For 8 crystals that contain nickel, the shear modulus, transverse speed of sound and elastic constant C44 given below were calculated at the PET-OMat-S level using UPET.

| crystal | structure | shear modulus (GPa) | transverse speed of sound (km/s) | C44 (GPa) |
|---|---|---|---|---|
| FeNi3Pt4 | P-4m2 | 81.88 | 2.277 | 101.6 |
| Ni3Au5Sn8 | P-3m1 | 27.41 | 1.622 | 35.2 |
| ZrHfAl2Ni2 | P-62m | 59.35 | 2.774 | 94.2 |
| Ni7IrSi4 | P-3m1 | 64.99 | 2.723 | 57.5 |
| Co2NiIr | R-3m | 115.51 | 3.022 | 95.1 |
| MgNi2O3 | P-3m1 | 100.83 | 4.265 | 103.1 |
| NiPd3 | Cu3Au type | 54.14 | 2.220 | 82.1 |
| NiAs2O6 | P-31m | 77.13 | 3.746 | 52.2 |

A higher shear modulus is, for the most part, accompanied by a higher transverse speed of sound. FeNi3Pt4 and ZrHfAl2Ni2 run against this tendency. The shear modulus of FeNi3Pt4 is higher (81.88 GPa against 59.35 GPa), yet its transverse speed of sound is lower (2.277 km/s against 2.774 km/s). The highest shear modulus in the table belongs to Co2NiIr (115.51 GPa). The lowest belongs to Ni3Au5Sn8 (27.41 GPa).